Below are the formation energy, volume per atom and density of 12 crystals that contain gallium. None of these numbers are measured. They come from PBEsol calculations done in Quantum ESPRESSO 7.5. The mean atomic mass column comes from the chemical formula alone, not from the calculations.

\begin{tabular}{lrrrr}
\hline
crystal & mean atomic mass (u) & formation energy (eV/atom) & volume per atom (Å³) & density (g/cm³) \\
\hline
AlGaNiRu (P4mm) & 64.1 & -0.546 & 12.6 & 8.4 \\
GaIn2N3 (Pm) & 56.9 & -0.180 & 14.0 & 6.8 \\
AlGa4Sb3N2 (R3m) & 69.9 & 0.104 & 20.7 & 5.6 \\
Ga5InSb5As (Pmm2) & 95.6 & -0.122 & 28.4 & 5.6 \\
AlGa5As2N4 (P3m1) & 48.5 & -0.257 & 14.6 & 5.5 \\
Ga4PN3 (Amm2) & 44.0 & -0.333 & 13.4 & 5.5 \\
AlGaO3 (R-3) & 28.9 & -2.521 & 9.1 & 5.3 \\
MgGa2O4 (spinel) & 32.5 & -2.221 & 10.4 & 5.2 \\
AlGa3Sb3P (Pm) & 79.1 & -0.147 & 26.4 & 5.0 \\
AlGaInAs3 (Imm2) & 72.7 & -0.301 & 24.5 & 4.9 \\
ScGaB2N4 (Cm) & 24.0 & -0.764 & 9.0 & 4.4 \\
Al2Ga4P3N3 (P3m1) & 39.0 & -0.389 & 15.1 & 4.3 \\
\hline
\end{tabular}

At the top end of the volume per atom column sits Ga5InSb5As with 28.4 Å³. At the bottom end sits ScGaB2N4 with 9.0 Å³. If you compare mean atomic masses and volumes per atom, the crystals with the higher mean atomic masses mostly also have the larger volumes per atom.

The trend does not hold everywhere. AlGaNiRu has a higher mean atomic mass than Al2Ga4P3N3 (64.1 u vs. 39.0 u), and still its volume per atom (12.6 Å³) is smaller than that of Al2Ga4P3N3 (15.1 Å³). If you take only the 3 crystals that contain antimony, their mean volume per atom is 25.2 Å³. For the others it is 13.6 Å³.

Keep in mind that these results say nothing about whether each crystal can be made. Some of them exist only on paper.